Crystals of space group I-4m2: calculated density of states near the Fermi level, formation energy, density and mean nearest-neighbour distance

For each of 8 crystals of space group I-4m2, we calculated the density of states near the Fermi level, formation energy, density and mean nearest-neighbour distance with LDA, using GPAW.

```
crystal    DOS within 0.2 eV of the Fermi level (states/eV per atom)  formation energy (eV/atom)  density (g/cm³)  mean nearest-neighbour distance (Å)
CaMoS2Cl                                                        0.57                      -1.239            3.458                                 2.43
GaGeSbTe4                                                       0.49                      -0.028            6.659                                 2.86
LaGa3Pd                                                         0.41                      -0.739            8.065                                 2.65
GaSb                                                            0.38                       0.004            7.165                                 2.81
LiLaGa3                                                         0.30                      -0.578            6.219                                 2.65
LaGa3Au                                                         0.26                      -0.688            9.345                                 2.66
LaGa3Ag                                                         0.26                      -0.566            7.844                                 2.66
InGeSbSe4                                                       0.21                      -0.241            6.190                                 2.74
```

At the two ends of the formation energy range stand GaSb, at the top with 0.004 eV/atom, and CaMoS2Cl, at the bottom with -1.239 eV/atom. Crystals with a higher formation energy tend to have a larger mean nearest-neighbour distance as well, though not without exceptions. The rule does not hold for every pair. Although GaSb has the higher formation energy (0.004 eV/atom, compared with -0.028 eV/atom for GaGeSbTe4), its mean nearest-neighbour distance of 2.81 Å is smaller than the 2.86 Å of GaGeSbTe4. Averaged over the 3 crystals that contain antimony, the formation energy is -0.088 eV/atom. For the remaining crystals the mean is -0.762 eV/atom.